## Crystals of space group Amm2 and their calculated density and volume per atom

Calculations with GPAW 26.7.0 at the PBE level supply the density and volume per atom of the 15 crystals of space group Amm2 assembled in the table.

```
crystal    density (g/cm³)  volume per atom (Å³)
KNa2S3               1.946                 25.78
Au4SeS               9.793                 25.60
Y2GaSn2As            6.425                 24.12
Si8GeSn6C            4.397                 24.11
AlInCu               6.439                 17.65
CaTiSeO2             3.966                 16.65
TaNbV2O10            3.993                 15.91
Cd4Cu7Ag             8.903                 15.58
TiAl4Cu              3.990                 15.21
NbWSi2Ge2            8.789                 15.06
HfTiPb2O6            8.712                 14.00
GeSnO3               5.778                 13.76
Ti3Ta2VN6            8.985                  9.86
GeC7                 4.437                  7.33
AlB3N4               3.351                  7.15
```

Within this table, the density and the volume per atom show no clear relation to each other. Throughout, density is obtained as the mean atomic mass over the volume per atom, where a mass in u divided by a volume in Å³ is converted to g/cm³ by the factor 1.6605. The comparison of Si8GeSn6C and GeC7 is instructive: their densities, 4.397 g/cm³ and 4.437 g/cm³, nearly coincide, yet their volumes per atom of 24.11 Å³ and 7.33 Å³ are clearly apart.